**Results for oxygen-doped crystals that contain nitrogen: density of states near the Fermi level and change in volume per atom**

We calculate density of states near the Fermi level and change in volume per atom for 9 oxygen-doped crystals that contain nitrogen with r2SCAN, using VASP, and list them below.

| crystal | crystal structure | defect | DOS within 0.4 eV of the Fermi level (states/eV per atom) | change in volume (%) |
|---|---|---|---|---|
| Ti8CN3 | P-4m2 | O-doped, cell of 24 atoms | 0.480 | -0.15 |
| HfTi3N2 | Amm2 | O-doped, cell of 24 atoms | 0.462 | -0.06 |
| Ti8N5 | P-4m2 | O-doped, cell of 26 atoms | 0.570 | -0.12 |
| Zr2HfCN2 | P3m1 | O-doped, cell of 24 atoms | 0.272 | 0.15 |
| TiTaCN | R3m | O-doped, cell of 28 atoms | 0.360 | 0.08 |
| Ti4CN3 | R-3m | O-doped, cell of 32 atoms | 0.385 | -0.24 |
| Zr2HfN3 | I4/mmm | O-doped, cell of 30 atoms | 0.302 | 0.03 |
| Ti4C3N | Pm-3m | O-doped, cell of 32 atoms | 0.241 | 0.13 |
| Hf2Ti2CN3 | P4/mmm | O-doped, cell of 32 atoms | 0.365 | 0.03 |

Across the table, densities of states near the Fermi level and changes in volume per atom mostly move in opposite directions. Exceptions exist, among them O-doped Ti8N5 and O-doped Ti4CN3. The density of states near the Fermi level of O-doped Ti8N5 is higher (0.570 states/eV per atom versus 0.385 states/eV per atom), while its change in volume per atom is larger (-0.12 % versus -0.24 %). Of all entries, O-doped Zr2HfCN2 has the largest change in volume per atom, 0.15 %, and O-doped Ti4CN3 the smallest, -0.24 %.